## Point defects in crystals that contain carbon: distance to the site's neighbours and change in volume per atom

For 7 point defects in crystals that contain carbon, distance to the site's neighbours and change in volume per atom were calculated with PBE, using VASP. The table gives the results.

```
crystal     crystal structure                                              defect  mean distance to neighbours (Å)  change in volume (%)
Ba3C                 P6_3/mcm                                            5.56% Zr                           2.0791                -3.595
Cs4PdPtC4               P-3m1                                            8.33% Ba                           3.7373                -2.091
Ta3CN2                  P-6m2                          Nb-doped, cell of 24 atoms                           2.2396                -0.011
Hf3CN2                  P-3m1  8.33% Zr, +0.8% biaxial strain in the (0001) plane                           2.3068                 0.142
K2PtC2                  P-3m1    16.7% Au, +2% biaxial strain in the (0001) plane                           1.9924                 0.339
Ti2Ta2NbC5                R3m                                            16.7% Hf                           2.2579                 0.704
HfSiC2                    R3m  3.85% P, +2.25% biaxial strain in the (0001) plane                           2.3943                 1.239
```

In this table, distance to the site's neighbours and change in volume per atom show no clear relation. Cs4PdPtC4 with 8.33% Ba has the largest distance to the site's neighbours in the table, 3.7373 Å. K2PtC2 with 16.7% Au has the smallest, 1.9924 Å.